# Volume per atom, density and maximum atomic spin moment of crystals of four elements

The table lists the volume per atom, density and maximum atomic spin moment of 14 crystals of four elements, calculated with PBEsol in VASP.

```
crystal	structure	volume per atom (Å³)	density (g/cm³)	max. spin moment of an atom (μB)
Ti2NbVS8	Pmmm	18.671	3.676	0.36
HfVRuN3	I4mm	10.072	10.236	0.55
LaRuBi2O6	R3	14.805	8.456	0.75
Fe3Co3Pb2C2	P-4m2	11.338	11.464	0.77
Co2Cu3AgBi2	R3m	16.297	10.627	0.82
ZrCrCN	Cm	10.360	6.782	1.99
LaNdCuO4	I4mm	13.308	7.321	2.65
Fe3CoNiPd	P4mm	11.685	9.275	2.79
Mn2GaCo4Si	P4/mmm	10.945	8.409	2.93
Fe2Pt2SnSb	R3m	18.691	10.992	3.05
MnInNiCu	P4/nmm	13.682	8.859	3.48
BaFeSn2O6	P4/mmm	13.325	6.562	3.60
Mn2FePd4Pt	Pmm2	14.075	11.599	3.84
Gd2TiAlO6	Fm-3m	10.849	7.429	6.54
```

For these crystals, the density gives no clear indication of the volume per atom. Density is the mean atomic mass divided by the volume per atom. With the mass in u and the volume in Å³, the quotient is multiplied by 1.6605 to obtain g/cm³. Highest value of density: Mn2FePd4Pt, 11.599 g/cm³. Lowest value: Ti2NbVS8, 3.676 g/cm³. Compare LaRuBi2O6 and Mn2GaCo4Si: density 8.456 g/cm³ and 8.409 g/cm³, volume per atom 14.805 Å³ and 10.945 Å³. The first pair is close, the second is not. Averaged over the 5 crystals that contain iron, the density is 9.978 g/cm³. Averaged over the others, it is 7.977 g/cm³. Calculations of this kind do not show whether all of these crystals can be made. Some of them exist only on paper.